**Tabulated change in volume per atom, distance to the site's neighbours and substitution energy of zinc-doped crystals**

The table below lists the change in volume per atom, distance to the site's neighbours and substitution energy of 12 zinc-doped crystals, calculated with SevenNet-0+D3(BJ) in SevenNet.

| crystal | crystal structure | defect | change in volume (%) | mean distance to neighbours (Å) | substitution energy (eV) |
|---|---|---|---|---|---|
| CaMgSi2O6 | C2/c | Zn-doped, cell of 40 atoms | 0.4 | 2.1107 | 3.25 |
| GaInAs2 | Amm2 | Zn-doped, cell of 32 atoms | 0.0 | 2.4654 | 0.23 |
| ScInCu2O4 | P-3m1 | Zn-doped, −1% biaxial strain in the (0001) plane, cell of 32 atoms | -0.8 | 2.1239 | 0.75 |
| Al4As3P | P-43m | Zn-doped, cell of 32 atoms | 0.1 | 2.4425 | 0.56 |
| Al3Ga2InN6 | P3m1 | Zn-doped, cell of 36 atoms | 1.3 | 2.0639 | 3.63 |
| GaP | wurtzite | Zn-doped, cell of 36 atoms | 0.2 | 2.3558 | 0.56 |
| Ga5InP6 | Pmm2 | Zn-doped, cell of 24 atoms | 0.2 | 2.3603 | 0.56 |
| GaAgSe2 | I-42d | Zn-doped, cell of 40 atoms | -0.2 | 2.4449 | 0.33 |
| CsAlO2 | Fd-3m | Zn-doped, cell of 32 atoms | 1.7 | 1.9513 | 6.01 |
| Ga3InSe4 | P3m1 | Zn-doped, cell of 32 atoms | -0.1 | 2.4682 | 0.55 |
| CdCl2 | R-3m | Zn-doped, cell of 36 atoms | -1.2 | 2.4949 | 0.11 |
| Al2SiO5 | Pnnm | Zn-doped, cell of 32 atoms | 2.4 | 1.9752 | 5.82 |

The change in volume per atom and the distance to the site's neighbours tend to move in opposite directions: where the change in volume per atom is larger, the distance to the site's neighbours is mostly smaller. The trend does not hold for Zn-doped GaInAs2 and Zn-doped ScInCu2O4. Although the change in volume per atom of Zn-doped GaInAs2 is larger, at 0.0 % compared with -0.8 %, its distance to the site's neighbours is larger: 2.4654 Å against 2.1239 Å.

Splitting the table by whether the crystals contain aluminium gives a mean change in volume per atom of 1.4 % for those 4 and -0.2 % for the rest. With 2.4 %, the change in volume per atom of Zn-doped Al2SiO5 is the largest in the table. That of Zn-doped CdCl2, -1.2 %, is the smallest. All defects are treated as neutral, with energies given for atoms exchanged with the pure elements.